For 20 crystals of space group P3m1 that contain arsenic, the table reports the lattice parameter a and shear modulus, computed at the r2SCAN level in VASP.

| crystal | a (Å) | shear modulus (GPa) |
|---|---|---|
| Al2InBiAs2 | 4.24 | 25.4 |
| In3SbAs2 | 4.43 | 25.7 |
| AlIn3As3N | 4.04 | 31.2 |
| Al3BiSbAs | 4.29 | 32.8 |
| AlTlAsP | 4.11 | 33.2 |
| Al2InSbAs2 | 4.21 | 33.5 |
| AlInAs2 | 4.15 | 35.0 |
| Al2GaBiAs2 | 4.17 | 35.7 |
| AlIn2AsP2 | 4.11 | 37.2 |
| Ga2SbAs | 4.16 | 37.6 |
| AlInAsP | 4.08 | 37.8 |
| Ga2InAs3 | 4.11 | 38.2 |
| AlGa2SbAs2 | 4.12 | 41.2 |
| Al3SbAsP | 4.08 | 41.6 |
| Al6SbAs5 | 4.07 | 42.4 |
| Ga3SbAsP | 4.07 | 42.5 |
| Al3As2P | 3.97 | 47.4 |
| Ga5BAs6 | 3.92 | 50.5 |
| InBAsN | 3.45 | 69.7 |
| AlB2As3 | 3.58 | 80.9 |

- Across the table, the shear modulus mostly falls as the lattice parameter a rises, though not in every case.
- One case that departs from this is AlGa2SbAs2, whose lattice parameter a of 4.12 Å exceeds the 4.04 Å of AlIn3As3N, while its shear modulus of 41.2 GPa is higher than the 31.2 GPa of AlIn3As3N.
- Of the crystals listed, 3 contain boron. Their mean shear modulus is 67.0 GPa, against 36.4 GPa for the remainder.
- AlB2As3 shows the highest shear modulus in the set, 80.9 GPa, while Al2InBiAs2 shows the lowest, 25.4 GPa.

Users should be aware that some crystals in this set exist only on paper, and that calculations of this kind do not show whether every crystal can be made.